Density and volume per atom for a set of crystals of space group R-3m

For 11 crystals of space group R-3m, the density and volume per atom were calculated with CHGNet 0.3.0 in the chgnet package and collected in the table below. Mean atomic masses were taken from the formulas, not from the calculations.

| crystal | density (g/cm³) | volume per atom (Å³) | mean atomic mass (u) |
|---|---|---|---|
| Sc2AsTe | 5.232 | 23.205 | 73.1 |
| NiCu3 | 8.985 | 11.520 | 62.3 |
| Ti5Al2C3 | 4.153 | 13.168 | 32.9 |
| CuPt | 15.327 | 14.010 | 129.3 |
| FeNi4Ru3 | 10.152 | 12.142 | 74.2 |
| AgPt | 15.201 | 16.547 | 151.5 |
| TiWC2 | 10.244 | 10.363 | 63.9 |
| CoNi3Si8 | 4.857 | 13.097 | 38.3 |
| AuPt | 19.288 | 16.876 | 196.0 |
| MgSiN2 | 3.898 | 8.562 | 20.1 |
| TaAlO4 | 7.809 | 9.638 | 45.3 |

A higher mean atomic mass tended to go with a larger volume per atom in this table. Not every pair followed it. TiWC2 had a higher mean atomic mass than Ti5Al2C3 (63.9 u against 32.9 u), but a volume per atom of 10.363 Å³, which was smaller than the 13.168 Å³ of Ti5Al2C3. Likewise, NiCu3 had a higher mean atomic mass than CoNi3Si8, 62.3 u compared with 38.3 u. Its volume per atom, at 11.520 Å³, was nevertheless smaller than the 13.097 Å³ recorded for CoNi3Si8. The series CuPt 14.010 Å³, AgPt 16.547 Å³, AuPt 16.876 Å³ differed in only one element, taken from successive rows of one group, and its volume per atom increased step by step.